**Minimum direct gap, electron affinity and ionisation energy for a set of films with (100) faces**

The minimum direct gap, electron affinity and ionisation energy given below were computed for 13 films with (100) faces at the vdW-DF-cx level, with SIESTA used for all runs. All structures were relaxed with PBE before these calculations were carried out.

| crystal | crystal structure | film | minimum direct gap (eV) | electron affinity (eV) | ionisation energy (eV) |
|---|---|---|---|---|---|
| BaClF(100) | P4/nmm | 6.6 Å | 5.389 | 0.369 | 5.8 |
| HfO2(100) | P4_2/nmc | 14.4 Å | 3.892 | 1.984 | 5.8 |
| ZrTiO4(100) | P-42_1m | 7.2 Å | 2.511 | 4.801 | 7.3 |
| In3AsP2(100) | I-4m2 | 4.3 Å | 1.706 | 3.450 | 5.2 |
| KMgSb(100) | P4/nmm | 4.8 Å | 1.445 | 1.358 | 2.8 |
| SiGe(100) | Pmma | 7.9 Å, H-capped | 1.374 | 3.277 | 4.7 |
| Mg4ZnS5(100) | C2/m | 15.9 Å | 1.342 | 3.573 | 4.9 |
| AlGa2SbAs2(100) | I-4m2 | 4.2 Å | 1.146 | 3.747 | 4.9 |
| Al4InSb5(100) | Imm2 | 8.9 Å | 0.888 | 3.874 | 4.8 |
| In4SeS5(100) | C2 | 9.7 Å | 0.881 | 5.122 | 6.0 |
| Pb5Te4Se(100) | C2/m | 19.8 Å | 0.855 | 3.973 | 4.8 |
| In3SbAsP(100) | Imm2 | 6.6 Å | 0.647 | 4.355 | 4.6 |
| GeSnO4(100) | Cmmm | 13.1 Å | 0.576 | 7.333 | 7.9 |

Minimum direct gap and electron affinity run roughly against each other: the crystals with a larger minimum direct gap mostly have a smaller electron affinity. An exception is found for ZrTiO4(100) and Mg4ZnS5(100): ZrTiO4(100) has the larger minimum direct gap of the two (2.511 eV against 1.342 eV), yet its electron affinity is larger (4.801 eV against 3.573 eV).